For this exercise I calculated the minimum direct gaps of 6 crystals of space group I-42m with MS2, running VASP, and collected the results in the table below. I took crystal structures that had already been relaxed with r2SCAN. Unlike the other columns, the mean atomic mass needs no calculation beyond the formula.

```
crystal	mean atomic mass (u)	minimum direct gap (eV)
NiSi3P4	33.4	0.7
Al3InAs4	61.9	1.8
MgIn2Se4	81.4	1.5
Al3InP4	40.0	2.1
Ti2InAgO6	41.4	1.6
Al3InSb4	85.4	1.5
```

I find no clear connection between mean atomic mass and minimum direct gap among these crystals. I find a steady decrease in the minimum direct gap along Al3InP4 2.1 eV, Al3InAs4 1.8 eV, Al3InSb4 1.5 eV, a series in which just one element moves down a group. The minimum direct gap ranges from 0.7 eV for NiSi3P4 up to 2.1 eV for Al3InP4. A mean minimum direct gap of 1.8 eV holds for the 3 crystals that contain aluminium, and one of 1.3 eV for all others.